What follows is a table of ionisation energy, electron affinity and minimum direct gap for 14 films that contain antimony, all of it calculated with rSCAN in VASP. I used crystal structures that had already been relaxed with r2SCAN.

| crystal | crystal structure | film | ionisation energy (eV) | electron affinity (eV) | minimum direct gap (eV) |
|---|---|---|---|---|---|
| NaSbO3(11-20) | R-3 | 10.7 Å | 7.40 | 4.739 | 2.7 |
| BSbO4(100) | I-4 | 12.0 Å | 6.78 | 3.902 | 3.1 |
| Al4GaSb2As3(11-20) | R3m | 8.3 Å | 5.33 | 4.157 | 1.5 |
| InAlSb2(11-20) | P3m1 | 6.7 Å | 5.24 | 4.502 | 1.2 |
| Al2GaSb2As(010) | Imm2 | 6.4 Å | 5.23 | 4.865 | 0.6 |
| Al3Sb2As(010) | Imm2 | 19.1 Å | 5.18 | 4.290 | 1.3 |
| CaMg2Sb2(10-11) | P-3m1 | 10.6 Å | 5.18 | 3.936 | 1.4 |
| Al2GaInSb4(010) | Cm | 11.0 Å | 4.96 | 4.145 | 0.9 |
| Al2Ga3Sb4As(100) | Imm2 | 8.6 Å | 4.96 | 4.228 | 0.7 |
| AlIn2Sb3(100) | I-4m2 | 9.1 Å | 4.90 | 3.936 | 1.1 |
| In3SbP2(010) | Imm2 | 12.9 Å | 4.84 | 4.117 | 0.7 |
| InSb(110) | zinc blende | 13.8 Å | 4.79 | 4.034 | 0.8 |
| GaSb(110) | zinc blende | 13.0 Å | 4.73 | 4.109 | 0.9 |
| KSb2(010) | C2/m | 8.4 Å | 4.05 | 3.607 | 0.4 |

The minimum direct gaps range from 0.4 eV for KSb2(010) up to 3.1 eV for BSbO4(100). The ionisation energy and the minimum direct gap largely move in step: the higher the one, the larger the other, as a rule. The rule does not hold for Al2GaSb2As(010) compared with AlIn2Sb3(100). Its ionisation energy is higher (5.23 eV versus 4.90 eV), but its minimum direct gap is smaller (0.6 eV versus 1.1 eV).